## Shear modulus, density and volume per atom of crystals that contain bismuth

We start from a table of 15 crystals that contain bismuth. The columns give the shear modulus, density and volume per atom, which were obtained from SevenNet-l3i5 calculations run in SevenNet 0.13.0. Note the difference in kind here: the mean atomic mass comes from the formula alone, not from the calculations.

| crystal | shear modulus (GPa) | density (g/cm³) | volume per atom (Å³) | mean atomic mass (u) |
|---|---|---|---|---|
| Pt4PbBi2Sb (Pmm2) | 25.9 | 13.77 | 23.015 | 190.9 |
| Ni6BiSb5 (R32) | 39.8 | 9.05 | 17.887 | 97.5 |
| YBi3Se2O4 (Amm2) | 25.9 | 8.24 | 18.895 | 93.8 |
| Bi4PClO4 (C2/m) | 23.6 | 8.24 | 19.482 | 96.6 |
| AlFeBi2O6 (R3) | 57.0 | 8.18 | 12.121 | 59.7 |
| Ba2PbBiO6 (C2/m) | 42.2 | 7.74 | 16.875 | 78.7 |
| Tl3BiSe3 (R3m) | 3.4 | 7.63 | 32.924 | 151.3 |
| Bi3Sb5 (Cm) | 12.8 | 7.53 | 34.070 | 154.5 |
| LiHfTiBiO6 (R3) | 45.1 | 7.13 | 12.528 | 53.8 |
| Fe2RuBiO6 (R3) | 39.6 | 7.00 | 12.288 | 51.8 |
| GaBiTeO6 (P312) | 56.6 | 6.98 | 13.274 | 55.8 |
| GaInBiAs (P3m1) | 12.0 | 6.08 | 31.958 | 117.1 |
| SrCaMg4Bi4 (P2/m) | 12.4 | 5.53 | 31.869 | 106.1 |
| Ba5SrGaBiO2 (Pmm2) | 12.7 | 5.42 | 33.266 | 108.5 |
| Al3BiAs2O12 (C2) | 16.6 | 3.84 | 15.166 | 35.1 |

Comparing the columns, crystals with a larger volume per atom mostly have a lower shear modulus. A departure from this is found for Bi3Sb5 and GaInBiAs. Although the volume per atom of Bi3Sb5 is larger (34.070 Å³ versus 31.958 Å³), its shear modulus is higher (12.8 GPa versus 12.0 GPa). The 9 crystals that contain oxygen have a mean shear modulus of 35.5 GPa. For the others, the mean is 17.7 GPa. If we sort by shear modulus, AlFeBi2O6 comes out on top with 57.0 GPa and Tl3BiSe3 ends up last with 3.4 GPa.